The table covers 13 crystals that contain oxygen. Their effective hole mass, mean nearest-neighbour distance and median optical transition energy were obtained from calculations with r2SCAN in VASP.

```
crystal,hole mass (mₑ),mean nearest-neighbour distance (Å),median optical transition energy (eV)
ZnSiO3 (R3c),1.98,1.819,12.71
VAgO3 (R-3),1.97,1.870,3.84
GeO2 (Pbca),3.66,1.874,11.27
Ta2MoO8 (Cmm2),2.37,1.879,5.68
TiO2 (Pbca),1.50,1.889,5.69
TiO2 (I4_1/amd),1.47,1.938,5.89
Li2TaBiO6 (R3),2.15,1.976,6.28
SrTiO3 (cubic perovskite),1.15,2.119,6.22
Mg4ZnCdO6 (P-3m1),1.33,2.128,10.49
SrBi2O6 (P-31m),3.85,2.168,7.61
Mg4SeO3 (Pm-3m),0.69,2.319,8.99
Ba3SnO4 (Amm2),0.73,2.428,7.11
Ba3CdO4 (Amm2),0.87,2.470,7.27
```

In the table, VAgO3 has the lowest median optical transition energy, 3.84 eV, and ZnSiO3 the highest, 12.71 eV. The mean nearest-neighbour distance does not follow the median optical transition energy in any clear way.